**Calculated formation energy and volume per atom of crystals that contain zirconium**

We list 9 crystals that contain zirconium in the table below. Each row shows the formation energy and volume per atom of one crystal. These values were computed with PBEsol in the unnamed plane-wave code.

```json
[
  {"crystal": "BaSrZr2O6", "structure": "I-42m", "formation energy (eV/atom)": -3.37, "volume per atom (Å³)": 14.127},
  {"crystal": "Ba3ZrTi2O9", "structure": "Cmm2", "formation energy (eV/atom)": -3.28, "volume per atom (Å³)": 13.373},
  {"crystal": "Zr3HfN4", "structure": "C2/m", "formation energy (eV/atom)": -1.92, "volume per atom (Å³)": 11.697},
  {"crystal": "ZrHfTi4N6", "structure": "C2/m", "formation energy (eV/atom)": -1.88, "volume per atom (Å³)": 10.080},
  {"crystal": "Zr2TiTaN4", "structure": "P4/mmm", "formation energy (eV/atom)": -1.68, "volume per atom (Å³)": 10.880},
  {"crystal": "ZrHfCN", "structure": "P4/mmm", "formation energy (eV/atom)": -1.48, "volume per atom (Å³)": 12.044},
  {"crystal": "Zr4HfSe10", "structure": "R-3m", "formation energy (eV/atom)": -1.09, "volume per atom (Å³)": 21.148},
  {"crystal": "ZrTaC2", "structure": "I4_1/amd", "formation energy (eV/atom)": -0.84, "volume per atom (Å³)": 11.728},
  {"crystal": "ZrMoC2", "structure": "P-6m2", "formation energy (eV/atom)": -0.47, "volume per atom (Å³)": 11.167}
]
```

No crystal in the table has a formation energy above that of ZrMoC2, which is -0.47 eV/atom. None has a formation energy below that of BaSrZr2O6, which is -3.37 eV/atom. No clear link between the formation energy and the volume per atom appears in this table.